### Results for crystals that contain tin: formation energy, density and mean nearest-neighbour distance

The table lists formation energy, density and mean nearest-neighbour distance for 10 crystals that contain tin, calculated with MACE-MPA-0 in MACE.

```
crystal       structure  formation energy (eV/atom)  density (g/cm³)  mean nearest-neighbour distance (Å)
AgPd2Sn           F-43m                      −0.263             10.5                                2.828
TaSnPb2O6        P4/mmm                      −1.885              9.5                                2.190
GeSn3O8           I-42m                      −1.684              6.9                                1.951
Ba2SrTi2SnO9       Cmmm                      −2.931              6.0                                2.161
Cu2GeSnO4         P-3m1                      −1.030              5.8                                1.931
Si2GeSnO8            P2                      −2.176              5.6                                1.808
Ge7Sn              Pmm2                       0.027              5.2                                2.498
MgSnSe2          P4/mmm                      −0.758              5.1                                2.906
CdCu2SnS4         I-42m                      −0.419              4.6                                2.376
Mg14ZrSn           Amm2                      −0.032              2.5                                3.083
```

Mg14ZrSn tops the table in mean nearest-neighbour distance with 3.083 Å, while Si2GeSnO8 comes last with 1.808 Å. Crystals with a larger mean nearest-neighbour distance mostly have a higher formation energy as well. Compare TaSnPb2O6 with Cu2GeSnO4. With 2.190 Å, TaSnPb2O6 has a larger mean nearest-neighbour distance than Cu2GeSnO4 (1.931 Å), and still its formation energy of −1.885 eV/atom is lower than that of Cu2GeSnO4, which is −1.030 eV/atom. Likewise, MgSnSe2 has a larger mean nearest-neighbour distance than Ge7Sn (2.906 Å and 2.498 Å), but the formation energy of MgSnSe2 is lower, at −0.758 eV/atom for MgSnSe2 against 0.027 eV/atom for Ge7Sn.